With PBE in VASP 6.6.1, the transverse speed of sound, density and Young's modulus were calculated for 7 crystals of two elements. The table collects the results.

| crystal | structure | transverse speed of sound (km/s) | density (g/cm³) | Young's modulus (GPa) |
|---|---|---|---|---|
| PdS | P4_2/m | 2.2 | 6.515 | 88.55 |
| SiO2 | P6_222 | 3.5 | 2.371 | 82.79 |
| ZnCl2 | I-42d | 1.4 | 2.633 | 12.29 |
| CaIr2 | cubic Laves | 2.2 | 12.938 | 167.18 |
| HgO | zinc blende | 0.7 | 9.614 | 15.39 |
| NbP | WC type | 4.2 | 6.423 | 282.79 |
| HgO | wurtzite | 0.9 | 9.671 | 21.58 |

Crystals with a higher transverse speed of sound mostly have a higher Young's modulus as well, though the rule does not hold for every pair. Not every pair follows this. SiO2 has a higher transverse speed of sound than CaIr2, 3.5 km/s against 2.2 km/s, yet its Young's modulus is lower: 82.79 GPa against 167.18 GPa. Of all entries, NbP has the highest Young's modulus (282.79 GPa) and ZnCl2 the lowest (12.29 GPa).